### Table of maximum zone-centre phonon frequency without LO shift, elastic constant C12 and lattice parameter a for crystals of space group P-43m

This table contains 6 crystals of space group P-43m. Their maximum zone-centre phonon frequency without LO shift, elastic constant C12 and lattice parameter a were not taken from experiment but calculated with PET-OMat-S+D3(BJ) in UPET.

```
crystal,"max. phonon at Γ, no LO shift (cm⁻¹)",C12 (GPa),a (Å)
Zn4TeSe3,206.7,47.67,5.771
Al4SbAs3,385.9,51.95,5.793
Hg4Te3Se,148.2,34.94,6.464
Zn4Te3Se,191.5,42.12,5.984
Al4As3P,403.5,57.87,5.613
Cd4Te3Se,166.7,38.25,6.425
```

- The elastic constant C12 ranges from 34.94 GPa for Hg4Te3Se to 57.87 GPa for Al4As3P.
- When sorted by maximum zone-centre phonon frequency without LO shift, the crystals appear in exactly the same order as when sorted by elastic constant C12, without exception.
- When one element is exchanged for the next heavier member of its group, as in Zn4Te3Se 42.12 GPa, Cd4Te3Se 38.25 GPa, Hg4Te3Se 34.94 GPa, the elastic constant C12 drops each time.